Using VASP with r2SCAN, we obtained the band gaps of 8 crystals that contain oxygen, listed below. All structures had been relaxed with PBEsol before these calculations. We list the mean atomic mass for reference. It follows from the formula.

```json
[
  {"crystal": "YAgSeO", "structure": "R3m", "mean atomic mass (u)": 73, "band gap (eV)": 0.59},
  {"crystal": "Ba2AgIO6", "structure": "Fm-3m", "mean atomic mass (u)": 61, "band gap (eV)": 0.26},
  {"crystal": "Sr4IrRuO8", "structure": "C2/m", "mean atomic mass (u)": 55, "band gap (eV)": 0.00},
  {"crystal": "YScTa2O8", "structure": "P2", "mean atomic mass (u)": 52, "band gap (eV)": 4.67},
  {"crystal": "FeAgO2", "structure": "R-3m", "mean atomic mass (u)": 49, "band gap (eV)": 0.00},
  {"crystal": "LiTaO3", "structure": "cubic perovskite", "mean atomic mass (u)": 47, "band gap (eV)": 2.82},
  {"crystal": "Sc2PdSO3", "structure": "P-6m2", "mean atomic mass (u)": 39, "band gap (eV)": 0.00},
  {"crystal": "NaNbO3", "structure": "R3c", "mean atomic mass (u)": 33, "band gap (eV)": 3.10}
]
```

For the 3 crystals that contain silver, the band gap averages 0.28 eV. The other crystals average 2.12 eV. Here the band gap and the mean atomic mass appear largely unrelated.